Results for crystals that contain oxygen: band gaps

Here we summarize PBE calculations in SIESTA of the band gaps for 8 crystals that contain oxygen. The crystal structures were relaxed beforehand with PBEsol. Unlike the other columns, the mean atomic mass is taken from the formula rather than calculated.

```
crystal    structure  band gap (eV)  mean atomic mass (u)
Zr2GaAgO6     P4/mmm          0.000                    46
Na2CoGeO4      P-3m1          0.000                    30
MnZnO2            Cm          0.000                    38
MnAl2O4       spinel          1.816                    25
ScNbSi2O8      I-4m2          2.895                    27
Mg5ZnO6        P-3m1          3.583                    24
Al4GeO8         C2/m          3.852                    24
ZnCO3           R-3c          3.870                    25
```

As a rule, the band gap is smaller where the mean atomic mass is higher, with some exceptions. Compare ZnCO3 and Mg5ZnO6. The mean atomic mass is higher for ZnCO3 (25 u against 24 u), but the band gap of ZnCO3 is larger (3.870 eV against 3.583 eV), contrary to the trend.